The table lists density of states near the Fermi level and mean nearest-neighbour distance for 10 crystals that contain gallium, calculated with LDA in Quantum ESPRESSO. The column for mean atomic mass is derived from the composition alone.

```
crystal	DOS within 0.2 eV of the Fermi level (states/eV per atom)	mean atomic mass (u)	mean nearest-neighbour distance (Å)
Cr3Ga (Pm-3n)	0.655	56	2.313
GaMo3 (Pm-3n)	0.426	89	2.511
Ga3Pt (Pm-3n)	0.380	101	2.541
GaCo2CuO4 (C2/m)	0.270	39	1.880
Ga3InAs2N2 (Amm2)	0.177	63	2.131
Al2GaAsN2 (I-4m2)	0.148	38	2.016
GaInSbAs (P3m1)	0.120	95	2.581
Ga2CO (P-6m2)	0.087	42	1.997
GaAuO2 (P6_3/mmc)	0.060	75	1.999
GaIn2Sb3 (P3m1)	0.041	111	2.705
```

The data show a tendency for a higher mean atomic mass to go with a larger mean nearest-neighbour distance. The tendency does not hold for Ga2CO compared with Al2GaAsN2. Although the mean atomic mass of Ga2CO is higher (42 u against 38 u), its mean nearest-neighbour distance, 1.997 Å, is smaller than the 2.016 Å of Al2GaAsN2. The largest value of mean nearest-neighbour distance is found for GaIn2Sb3, the smallest for GaCo2CuO4. The two values are 2.705 Å and 1.880 Å.